Calculations with MACE-MPA-0, carried out in MACE 0.3.16, yielded the longitudinal speed of sound, shear modulus and transverse speed of sound of the 14 crystals that contain silver shown in the table.

```
crystal       structure  longitudinal speed of sound (km/s)  shear modulus (GPa)  transverse speed of sound (km/s)
CoAgAu2Sn4         P2/m                                3.28                23.63                             1.552
Zn2AlAgTe4        I-42m                                3.49                17.00                             1.801
Ag4SO             P-43m                                3.22                 5.19                             0.939
Ag2PdSn              Pm                                3.26                20.53                             1.435
AgTeSe2          I4/mmm                                3.61                22.87                             1.833
GdAgS2              R3m                                3.08                 8.60                             1.294
CuAgO4             Imma                                3.10                 7.19                             1.255
Ag2AuSn              Pm                                2.86                15.22                             1.161
AgSnBi             R-3m                                2.19                 7.55                             0.972
Ag8SbAs3           Amm2                                3.25                11.58                             1.174
Ni3Cu2Ag3Sn4       P2/m                                3.24                17.29                             1.422
CuAgIBr             R3m                                2.91                 8.12                             1.237
LiMg2Ag3          P-3m1                                3.50                17.95                             1.749
Li4ZnAg2Sn          R3m                                3.63                20.65                             1.986
```

A general tendency is observed for the longitudinal speed of sound and the transverse speed of sound to rise together. An exception is formed by Ag4SO and CuAgIBr: Ag4SO has the higher longitudinal speed of sound (3.22 km/s against 2.91 km/s), yet its transverse speed of sound is lower (0.939 km/s against 1.237 km/s). Likewise, Ag8SbAs3 is found to have a higher longitudinal speed of sound than GdAgS2, 3.25 km/s as opposed to 3.08 km/s, while its transverse speed of sound is nevertheless lower, with 1.174 km/s for Ag8SbAs3 and 1.294 km/s for GdAgS2. Although the longitudinal speed of sound is almost equal for Ag4SO (3.22 km/s) and Ag2PdSn (3.26 km/s), the transverse speed of sound differs markedly, being 0.939 km/s and 1.435 km/s respectively.